Density and mean nearest-neighbour distance for crystals of four elements

Calculations with LDA in SIESTA 5.4.2 gave the density and mean nearest-neighbour distance shown here. The table contains 12 crystals of four elements. The column with the mean atomic mass comes from the formula alone.

```
crystal              mean atomic mass (u)  density (g/cm³)  mean nearest-neighbour distance (Å)
HgSnTeSe (R3m)                     131.47             8.36                                2.919
Sn2Pb2SeS3 (Cm)                    103.37             6.83                                2.902
GeSnBi2Se5 (R3m)                   111.57             6.89                                2.822
TaNbW2As8 (Cm)                     103.41            10.02                                2.567
W3MoTe4S4 (Pm)                     107.18             8.39                                2.535
NbCo2MoSi2 (Pmn2_1)                 60.48             8.09                                2.343
Co2PtRuSi8 (P4/mmm)                 53.22             6.45                                2.322
Hf2Si3Sn2C3 (R3m)                   71.47             7.43                                2.110
K4SiSnO6 (P2_1/m)                   33.27             3.69                                2.059
ZrSiGe2O8 (Cmm2)                    32.71             5.57                                1.846
Zr2SiGeO8 (I-4m2)                   34.26             5.12                                1.758
Sc2PbB2O7 (R32)                     35.89             3.69                                1.595
```

The mean atomic mass is almost equal for Sn2Pb2SeS3 (103.37 u) and TaNbW2As8 (103.41 u). The density is 6.83 g/cm³ for Sn2Pb2SeS3 and 10.02 g/cm³ for TaNbW2As8. In most cases, the crystal with the higher mean atomic mass also has the higher density. Some pairs break this pattern.

Sc2PbB2O7 and ZrSiGe2O8 go against this tendency. Sc2PbB2O7 has the higher mean atomic mass of the two (35.89 u against 32.71 u). Yet its density is lower (3.69 g/cm³ against 5.57 g/cm³). Sc2PbB2O7 is less dense than ZrSiGe2O8. Its atoms are heavier. Each atom of Sc2PbB2O7 occupies 16.17 Å³, each atom of ZrSiGe2O8 only 9.76 Å³. That difference in volume explains the density fully. HgSnTeSe is a further exception. Its mean atomic mass is higher than that of TaNbW2As8, at 131.47 u against 103.41 u. Its density is nevertheless lower, at 8.36 g/cm³ against 10.02 g/cm³. The less dense crystal is HgSnTeSe, although its atoms are heavier than those of TaNbW2As8. The reason is the volume per atom. It is 26.11 Å³ for HgSnTeSe and 17.13 Å³ for TaNbW2As8. The mean density is 4.52 g/cm³ for the 4 crystals that contain oxygen. It is 7.81 g/cm³ for the remaining crystals. LDA usually gives volumes slightly smaller than measured. Densities are therefore slightly too high. Not every crystal listed here is known to be synthesizable. Some exist only as calculated structures.